Below are 14 single layers that contain selenium with their mean nearest-neighbour distance and energy above the bulk. The values come from PET-OMat-S+D3(BJ) calculations in UPET.

```
crystal      mean nearest-neighbour distance (Å)  energy above the bulk (J/m²)
GaIn2Se3                                    2.58                         0.306
InSb3Te4Se2                                 2.91                         0.435
Bi2Te2Se                                    3.05                         0.403
BiSbSe3                                     2.86                         0.373
InCuP2Se6                                   2.31                         0.339
GaIn3Te2Se2                                 2.66                         0.287
BiSb5Te6Se3                                 2.98                         0.388
Zr2Se3S                                     2.62                         0.426
SnSb2Te2Se2                                 2.92                         0.466
YBiSe2S                                     2.79                         0.362
Ga2In2Se3S                                  2.53                         0.303
AsPTeSe2                                    2.51                         0.519
GaInSe3                                     2.51                         0.390
Mo3TeSe4S                                   2.51                         0.546
```

Across this table, the energy above the bulk gives no clear guide to the mean nearest-neighbour distance. The 4 crystals that contain gallium have a mean energy above the bulk of 0.322 J/m². The others average 0.426 J/m².